Films with (100) faces: electron affinity and ionisation energy

For a first look at films with (100) faces, the table shows the electron affinity and ionisation energy of 12 of them, as calculated with HSE06 in the unnamed plane-wave code.

| crystal | crystal structure | film | electron affinity (eV) | ionisation energy (eV) |
|---|---|---|---|---|
| BaY2NiO5(100) | Immm | 5.6 Å | 1.678 | 4.75 |
| LaZnPO(100) | P4/nmm | 10.0 Å | 2.488 | 4.17 |
| Ba2HfSe4(100) | I4/mmm | 5.1 Å | 2.769 | 5.23 |
| Ba2MgAs2(100) | Cmc2_1 | 6.8 Å | 2.885 | 3.45 |
| Mg2SbN3(100) | Cmc2_1 | 5.1 Å | 2.893 | 5.32 |
| ZnP2(100) | Pna2_1 | 4.6 Å | 3.117 | 5.39 |
| Ag3AsS4(100) | Pmn2_1 | 3.9 Å | 3.429 | 6.10 |
| Sn2Te5(100) | C2/m | 17.5 Å | 3.710 | 4.95 |
| Cd2SiSnP4(100) | I-4 | 8.6 Å | 3.917 | 5.36 |
| Ga2O3(100) | Pbcn | 3.7 Å | 4.049 | 7.57 |
| Al2CuAgTe4(100) | I-42m | 9.1 Å | 4.148 | 5.57 |
| AlAgHg2S4(100) | I-42m | 8.6 Å | 4.458 | 6.92 |

The largest electron affinity belongs to AlAgHg2S4(100) (4.458 eV), and the smallest to BaY2NiO5(100) (1.678 eV). As a general tendency, the ionisation energy is higher where the electron affinity is larger. Ba2MgAs2(100) and BaY2NiO5(100) go against this. With 2.885 eV, Ba2MgAs2(100) has the larger electron affinity (for BaY2NiO5(100) it is 1.678 eV), but the ionisation energy of Ba2MgAs2(100), 3.45 eV, is lower than that of BaY2NiO5(100), 4.75 eV. Sn2Te5(100) and Mg2SbN3(100) are another exception: Sn2Te5(100) has the larger electron affinity (3.710 eV against 2.893 eV), yet its ionisation energy is lower than that of Mg2SbN3(100) (4.95 eV against 5.32 eV). For Ba2MgAs2(100), the electron affinity is 2.885 eV and the ionisation energy is 3.45 eV. For Mg2SbN3(100), the electron affinity is close at 2.893 eV, but the ionisation energy is clearly different at 5.32 eV. Averaged over the 3 crystals that contain barium, the electron affinity is 2.444 eV. Over all the others, it is 3.579 eV.